# Calculated outward shift of the neighbours and defect formation energy of point defects in crystals that contain magnesium

We calculated the outward shift of the neighbours and defect formation energy of 11 point defects in crystals that contain magnesium with SevenNet-0+D3(BJ) in SevenNet and list the results below.

| crystal | crystal structure | defect | mean outward shift of neighbours (Å) | defect formation energy (eV) |
|---|---|---|---|---|
| MgZn4Se4S | R3m | Se vacancy (site 1 of 4), cell of 29 atoms | −0.55 | 3.922 |
| MgZn2CdS4 | P3m1 | Cd vacancy, +1.5% biaxial strain in the (0001) plane, cell of 31 atoms | −0.25 | 3.127 |
| MgZnSeS | P3m1 | Mg vacancy (next to 1 S and 3 Se), cell of 47 atoms | −0.25 | 4.202 |
| Mg2Zn5O7 | R3m | O vacancy (site 6 of 7), cell of 41 atoms | −0.15 | 4.999 |
| Mg4Hg2Te3Se3 | P3m1 | Mg-on-Hg antisite (next to 4 Te), cell of 48 atoms | −0.06 | −1.459 |
| MgZnSn2O6 | R3 | Zn-on-Sn antisite (site 2 of 2), cell of 40 atoms | 0.03 | 3.927 |
| Mg3ZnF8 | Pmmm | Zn-on-Mg antisite (site 2 of 3), cell of 36 atoms | 0.04 | 3.809 |
| KMgF3 | cubic perovskite | Mg vacancy, cell of 39 atoms | 0.09 | 12.220 |
| Mg2TiGeO6 | R3 | Mg vacancy (site 2 of 2), cell of 39 atoms | 0.11 | 8.494 |
| MgZn4CdO6 | P3m1 | Zn vacancy (site 1 of 4), cell of 35 atoms | 0.32 | 5.470 |
| MgPbO2 | P4mm | O vacancy, cell of 31 atoms | 0.34 | 2.986 |

At the top of the defect formation energy scale stands the Mg vacancy in KMgF3 with 12.220 eV, at the bottom the Mg-on-Hg antisite in Mg4Hg2Te3Se3 with −1.459 eV. Between the outward shift of the neighbours and the defect formation energy of these crystals there is no clear connection. Crystals that contain selenium, 3 in number, average 2.222 eV in defect formation energy, while the remainder average 5.629 eV. Energies are for neutral defects, with the pure elements as the source and sink of exchanged atoms.